The table below gives the minimum optical phonon frequency and mean nearest-neighbour distance for 12 crystals that contain gallium. All values were obtained from PBEsol calculations carried out in GPAW.

| crystal | structure | min. optical phonon at Γ (cm⁻¹) | mean nearest-neighbour distance (Å) |
|---|---|---|---|
| TaGaC2 | P6_3mc | 54.6 | 2.02 |
| Ga2AsP | R3m | 65.6 | 2.38 |
| Ga2BAs3 | I-4m2 | 68.0 | 2.30 |
| GaInS2 | Pmn2_1 | 51.7 | 2.43 |
| GaBAs2 | P-4m2 | 105.0 | 2.21 |
| Na2GaIn | F-43m | 109.7 | 3.06 |
| NbGa3 | I4/mmm | 97.0 | 2.67 |
| Al2GaAs3 | Imm2 | 80.4 | 2.46 |
| Al3GaOs2 | C2 | 117.3 | 2.58 |
| GaIn2Sb3 | I-4m2 | 37.5 | 2.74 |
| BaGa5 | P6/mmm | 60.5 | 2.84 |
| YGaPb | P-62m | 29.6 | 2.86 |

Across the crystals listed, the mean nearest-neighbour distance gives no reliable indication of the minimum optical phonon frequency. Among the crystals considered, Na2GaIn has the largest mean nearest-neighbour distance (3.06 Å), whereas TaGaC2 has the smallest mean nearest-neighbour distance (2.02 Å).